**Point defects in crystals that contain zinc and their maximum shift of a host atom and outward shift of the neighbours**

This update covers 12 point defects in crystals that contain zinc, with the maximum shift of a host atom and outward shift of the neighbours of each calculated with PET-OMAD-S+D3(BJ) in UPET.

```
crystal     crystal structure                                                                                          defect  max. shift of a host atom (Å)  mean outward shift of neighbours (Å)
ZnCd3HgSe5                 Cm                                                      Se vacancy (site 6 of 6), cell of 39 atoms                            0.9                                -0.494
Zn3Te2S                  P3m1                                                      Te vacancy (site 3 of 4), cell of 35 atoms                            0.8                                -0.510
Zn3SeS2                    Cm            S vacancy (site 1 of 2), +1.2% biaxial strain in the (11-20) plane, cell of 23 atoms                            0.7                                -0.180
Zn3CdSe2S2                 Cm  S vacancy (next to 3 Cd and 1 Zn), +2.4% biaxial strain in the (11-20) plane, cell of 31 atoms                            0.5                                -0.243
HgZnTe2                   R3m                                                                    Zn vacancy, cell of 27 atoms                            0.5                                -0.252
Zn5Te2S3                   C2                                                      Zn vacancy (site 3 of 3), cell of 39 atoms                            0.4                                -0.243
Zn2CdSe3               P6_3mc                                                      Zn vacancy (site 1 of 2), cell of 47 atoms                            0.3                                -0.185
MgZnHgTe3                P3m1                                                             Hg-on-Zn antisite, cell of 24 atoms                            0.3                                 0.131
Zn2HgTe2Se                 Cm                  Se-on-Hg antisite, +4.5% biaxial strain in the (10-10) plane, cell of 24 atoms                            0.3                                -0.007
Zn2SeS                   P3m1                                             Zn vacancy (next to 1 S and 3 Se), cell of 35 atoms                            0.2                                -0.210
Zn4TeSe2S                  Pm                                               Te-on-Se antisite (site 1 of 2), cell of 32 atoms                            0.1                                 0.131
ZnCdSeS                  P3m1                      S-on-Se antisite, +1% biaxial strain in the (0001) plane, cell of 36 atoms                            0.1                                -0.089
```

As a rough rule here, the larger the outward shift of the neighbours, the smaller the maximum shift of a host atom. The S vacancy in Zn3SeS2 and the Zn vacancy in Zn5Te2S3 go against this. The outward shift of the neighbours of the S vacancy in Zn3SeS2 is larger (-0.180 Å versus -0.243 Å), but its maximum shift of a host atom, 0.7 Å, is larger than the 0.4 Å of the Zn vacancy in Zn5Te2S3.